Calculated densities for crystals of three elements

For 10 crystals of three elements I calculated the densities with PBEsol+D4, using the unnamed code, and collected the results in the table below. Keep in mind that the mean atomic mass comes from the formula, not from the calculations.

| crystal | mean atomic mass (u) | density (g/cm³) |
|---|---|---|
| TlAuTe2 (I-4m2) | 164 | 9.9 |
| Au2SbCl (R3m) | 138 | 9.5 |
| Au2AsCl (R3m) | 126 | 9.6 |
| Au2PCl (R3m) | 115 | 9.1 |
| Zn3In2Te6 (P3m1) | 108 | 6.1 |
| Ga2InAs3 (P3m1) | 80 | 5.5 |
| Zn3In2S6 (P3m1) | 56 | 4.5 |
| Zn3In2O6 (P3m1) | 47 | 6.3 |
| LaAlO3 (cubic perovskite) | 43 | 6.7 |
| InAlN2 (P-4m2) | 42 | 5.6 |

The density ranges from 4.5 g/cm³ for Zn3In2S6 up to 9.9 g/cm³ for TlAuTe2. Looking down the columns, crystals with a higher density usually also show a higher mean atomic mass. Compare LaAlO3 with Ga2InAs3. Although LaAlO3 has the higher density, 6.7 g/cm³ against 5.5 g/cm³, its mean atomic mass of 43 u is lower than that of Ga2InAs3, 80 u. The lower density of Ga2InAs3 comes entirely from the room its atoms occupy. The volume per atom is 24.0 Å³, compared with 10.6 Å³ for LaAlO3, which outweighs the heavier atoms of Ga2InAs3.